# Band gap and volume per atom across crystals that contain arsenic

Calculations with LAK in VASP gave the band gap and volume per atom listed here. The table holds 17 crystals that contain arsenic.

```
crystal	structure	band gap (eV)	volume per atom (Å³)
Mo2As2O	R-3m	0.0	20.8
MgGeAs2	I-42d	1.3	25.6
AlGaIn4As6	Cm	0.6	27.8
Ga2In2SbAs2P	Pm	0.0	27.8
Al2AsP	P2_1/m	1.0	22.9
TaNbAs2	Pc	0.0	18.1
Al3AsN2	P3m1	0.0	14.0
ZnGeAs2	I-42d	0.7	23.8
ZnBiAsSe	R3m	0.5	31.1
Al4GaSb4As	Cm	1.1	29.3
ScZnAsSe	R3m	2.1	26.8
Cu4SbAs	P4mm	0.0	16.0
TaNbAsP	Imm2	0.0	17.1
TaNbAs4	P2/m	0.0	18.7
GaAlAs2	R-3m	0.0	19.2
Ag6SbAsO8	P23	0.0	15.8
GaAs	NiAs type	0.0	19.9
```

The largest volume per atom in the table belongs to ZnBiAsSe. The smallest belongs to Al3AsN2. Crystals with a larger band gap mostly have a larger volume per atom as well. MgGeAs2 and ZnBiAsSe are one exception. The band gap of MgGeAs2 is larger (1.3 eV against 0.5 eV). But its volume per atom is smaller (25.6 Å³ against 31.1 Å³). The same happens with Al2AsP and Ga2In2SbAs2P. Here Al2AsP has a larger band gap of 1.0 eV, while Ga2In2SbAs2P has 0.0 eV. Still, the volume per atom of Al2AsP is smaller: 22.9 Å³, compared with 27.8 Å³ for Ga2In2SbAs2P. Consider the 3 crystals that contain zinc. On average their volume per atom is 27.2 Å³. The remaining crystals average 20.9 Å³.